Crystals with the hcp structure and their density and volume per atom

The table below holds 14 crystals with the hcp structure. Its columns give the density and volume per atom. The values come from calculations with PBE+D3(BJ) in VASP.

```
crystal,density (g/cm³),volume per atom (Å³)
Pd,11.97,14.76
Mo,10.17,15.66
Ru,12.48,13.45
Os,22.53,14.02
Se,6.16,21.29
Fe,9.33,9.94
Rb,1.65,86.01
Sr,2.76,52.73
Co,9.32,10.50
Ir,22.38,14.26
Y,4.70,31.40
K,0.94,69.26
Si,3.44,13.55
Na,1.12,34.13
```

Look at the density and the volume per atom side by side. Where the density is higher, the volume per atom is mostly smaller. Compare Mo with Si. The density of Mo is higher, 10.17 g/cm³ against 3.44 g/cm³. But the volume per atom of Mo is larger, 15.66 Å³ against 13.55 Å³. The denser crystal here is Mo. This holds although its volume per atom is larger. Its mean atomic mass is 95.95 u. For Si, the mean atomic mass is only 28.09 u. Heavier atoms more than make up for the extra volume. The range of the volume per atom runs from 9.94 Å³ for Fe to 86.01 Å³ for Rb.